# Crystals of three elements: Fermi velocity and density of states near the Fermi level

Here we look at 13 crystals of three elements. Their Fermi velocity and density of states near the Fermi level were calculated with optB88-vdW, using SIESTA, and are given in the table. For the crystal structures we relied on a previous relaxation done with PBEsol.

```
crystal  structure  mean Fermi velocity (×10⁵ m/s)  DOS within 0.2 eV of the Fermi level (states/eV per atom)
Co2RhIr         Cm                            3.11                                                       1.46
CoPd2Pt       P2/m                            2.74                                                       1.36
CoNiPd2       P2/m                            2.48                                                       1.35
CoNiCu        P3m1                            3.04                                                       1.05
FeCoPd2       P2/m                            3.23                                                       0.93
CrCoCu        Imm2                            2.55                                                       0.93
BaGaAg2       R-3m                            5.67                                                       0.55
NbWMo         Fmm2                            8.11                                                       0.50
TiNbSi2       Immm                            5.28                                                       0.48
CoRuSi2     P4/mmm                            4.21                                                       0.42
Al2NiRh     P4/mmm                            4.93                                                       0.41
YNiC2         Amm2                            3.57                                                       0.32
SrZrBi2       R-3m                            5.53                                                       0.25
```

Looking at the density of states near the Fermi level, the two ends are Co2RhIr (1.46 states/eV per atom) and SrZrBi2 (0.25 states/eV per atom). In general, the density of states near the Fermi level goes down as the Fermi velocity goes up, although not in every case. One case that goes against this is BaGaAg2 compared with YNiC2. With a Fermi velocity of 5.67 ×10⁵ m/s against 3.57 ×10⁵ m/s, BaGaAg2 has the higher Fermi velocity, but its density of states near the Fermi level of 0.55 states/eV per atom is higher than the 0.32 states/eV per atom of YNiC2. For the 7 crystals in the table that contain cobalt, the mean density of states near the Fermi level comes to 1.07 states/eV per atom. For all the others it is 0.42 states/eV per atom.